### Band gap and effective hole mass calculated for crystals that contain strontium

The table below lists the band gap and effective hole mass of 9 crystals that contain strontium, all calculated with PBE in GPAW. The crystal structures had been relaxed beforehand with another method, PBEsol.

```
crystal	band gap (eV)	hole mass (mₑ)
BaSrW2O8 (I-4)	4.45	2.650
BaSrHfTiO6 (F-43m)	2.55	1.185
BaSrZrTiO6 (Pmmm)	2.36	1.279
SrPbNF (R3m)	1.54	1.930
SrLiAl3P4 (P-43m)	1.43	1.292
SrSnPCl (R3m)	1.30	0.924
SrLiAl2InP4 (P-42m)	0.96	1.466
SrZn2P2 (P-3m1)	0.82	0.219
SrIn2P2 (P6_3/mmc)	0.39	0.104
```

Crystals with a larger effective hole mass tend to have a larger band gap as well, though the rule is not without exceptions. Compare SrLiAl2InP4 with BaSrHfTiO6. The effective hole mass is 1.466 mₑ for SrLiAl2InP4 and 1.185 mₑ for BaSrHfTiO6, so that of SrLiAl2InP4 is larger. Even so, the band gap of SrLiAl2InP4, 0.96 eV, is smaller than that of BaSrHfTiO6, 2.55 eV. The band gaps here come from PBE, which usually gives values smaller than measured ones.